The table lists 6 crystals of space group Pmm2 with their volume per atom and density, calculated with PET-OMat-S in UPET 0.3.1. Mean atomic masses are taken from the formulas, not from the calculations.

| crystal | volume per atom (Å³) | density (g/cm³) | mean atomic mass (u) |
|---|---|---|---|
| MgCdSnO3 | 18.250 | 4.6 | 51 |
| Co2Ni2As3P | 13.602 | 7.5 | 61 |
| Al5InAs4P2 | 23.485 | 3.6 | 51 |
| Ta3NbN4 | 10.998 | 13.1 | 86 |
| Cu3SbSe4 | 23.443 | 5.6 | 79 |
| ZrHfTa2Si4 | 17.075 | 9.0 | 93 |

A tendency is seen for the volume per atom to be smaller in crystals whose density is higher. An exception is Cu3SbSe4: its density is higher than that of MgCdSnO3 (5.6 g/cm³ against 4.6 g/cm³), yet its volume per atom is larger (23.443 Å³ against 18.250 Å³). The mean atomic mass of Cu3SbSe4 is 79 u, that of MgCdSnO3 is 51 u. Since density is this mass divided by the volume per atom, the heavier atoms of Cu3SbSe4 make it the denser crystal, although its volume per atom is larger. Al5InAs4P2 has the largest volume per atom (23.485 Å³) and Ta3NbN4 the smallest volume per atom (10.998 Å³).